# Table of sheets that contain bromine with mean nearest-neighbour distance and minimum direct gap

I computed mean nearest-neighbour distance and minimum direct gap for 9 sheets that contain bromine with PBEsol, using Quantum ESPRESSO. The results are in the table.

| crystal | mean nearest-neighbour distance (Å) | minimum direct gap (eV) |
|---|---|---|
| Na2IBr | 2.915 | 4.13 |
| NbAlAs2Br2 | 2.523 | 0.75 |
| GeIBr | 2.860 | 2.70 |
| Cu2IBr | 2.488 | 1.51 |
| Ag2IBr | 2.746 | 1.63 |
| In2IBr | 3.012 | 1.78 |
| Au2IBr | 2.773 | 0.61 |
| AuBr | 2.755 | 0.30 |
| PbBr2 | 3.027 | 3.10 |

Of all entries, PbBr2 has the largest mean nearest-neighbour distance (3.027 Å) and Cu2IBr the smallest (2.488 Å). The minimum direct gap and the mean nearest-neighbour distance tend to rise together in this table. Compare Cu2IBr and AuBr. The minimum direct gap of Cu2IBr is larger (1.51 eV against 0.30 eV), but its mean nearest-neighbour distance, 2.488 Å, is smaller than that of AuBr, 2.755 Å.